For 12 crystals with the Heusler structure, the table gives the density, density of states near the Fermi level, Fermi velocity and lattice parameter a as calculated with LDA in SIESTA 5.4.2.

| crystal | density (g/cm³) | DOS within 0.2 eV of the Fermi level (states/eV per atom) | mean Fermi velocity (×10⁵ m/s) | a (Å) |
|---|---|---|---|---|
| AlGaCo2 | 8.068 | 0.578 | 2.92 | 5.6110 |
| MnAlRu2 | 9.352 | 0.293 | 3.22 | 5.8651 |
| LiPd2Ge | 9.218 | 0.429 | 7.39 | 5.9504 |
| TiNi2Sn | 8.849 | 0.626 | 3.11 | 5.9734 |
| ScInNi2 | 8.046 | 0.585 | 5.02 | 6.1163 |
| ZrInNi2 | 9.127 | 0.785 | 3.39 | 6.1743 |
| LiIn2Ir | 10.822 | 0.359 | 9.04 | 6.4085 |
| LiInAg2 | 8.420 | 0.261 | 12.98 | 6.4330 |
| Sc2ZnPd | 6.429 | 0.634 | 4.36 | 6.4665 |
| LiIn2Pt | 10.558 | 0.245 | 10.94 | 6.4758 |
| MgCdAg2 | 8.492 | 0.252 | 14.12 | 6.5084 |
| Mg2CdAg | 6.155 | 0.261 | 13.00 | 6.6205 |

In most cases, a crystal with a larger lattice parameter a also has a higher Fermi velocity. ZrInNi2 and LiPd2Ge are an exception. With 6.1743 Å against 5.9504 Å, ZrInNi2 has the larger lattice parameter a, yet its Fermi velocity of 3.39 ×10⁵ m/s is lower than the 7.39 ×10⁵ m/s of LiPd2Ge.

At 6.6205 Å, the lattice parameter a of Mg2CdAg is the largest in the table. At 5.6110 Å, that of AlGaCo2 is the smallest. Averaged over the 3 crystals that contain silver, the lattice parameter a is 6.5206 Å. For the others it is 6.1157 Å.

The LDA densities are likely slightly too high, because LDA usually underestimates volumes a little.